Density of states near the Fermi level and distance to the site's neighbours of boron-doped crystals

We calculated the density of states near the Fermi level and distance to the site's neighbours of 8 boron-doped crystals with r2SCAN. The calculations used VASP. The table gives the results.

<table>
<tr><th>crystal</th><th>crystal structure</th><th>defect</th><th>DOS within 0.4 eV of the Fermi level (states/eV per atom)</th><th>mean distance to neighbours (Å)</th></tr>
<tr><td>Si5Sn3</td><td>P3m1</td><td>B-doped, cell of 32 atoms</td><td>0.077</td><td>2.2447</td></tr>
<tr><td>Hf4CN3</td><td>Pm-3m</td><td>B-doped, cell of 32 atoms</td><td>0.255</td><td>2.2822</td></tr>
<tr><td>Ag</td><td>hcp</td><td>B-doped, cell of 36 atoms</td><td>0.270</td><td>3.0064</td></tr>
<tr><td>Nb2PC</td><td>P6_3/mmc</td><td>B-doped, cell of 32 atoms</td><td>0.318</td><td>2.2666</td></tr>
<tr><td>Hf2SnC</td><td>P6_3/mmc</td><td>B-doped, cell of 32 atoms</td><td>0.331</td><td>2.3078</td></tr>
<tr><td>Hf2Ti2CN3</td><td>P4/mmm</td><td>B-doped, cell of 32 atoms</td><td>0.343</td><td>2.2277</td></tr>
<tr><td>Ti8C5</td><td>R-3m</td><td>B-doped, cell of 26 atoms</td><td>0.514</td><td>2.2196</td></tr>
<tr><td>Nb4CoP</td><td>P4/mcc</td><td>B-doped, cell of 24 atoms</td><td>0.824</td><td>2.5317</td></tr>
</table>

Here, knowing the density of states near the Fermi level says little about the distance to the site's neighbours. The density of states near the Fermi level is highest for B-doped Nb4CoP, at 0.824 states/eV per atom, and lowest for B-doped Si5Sn3, at 0.077 states/eV per atom.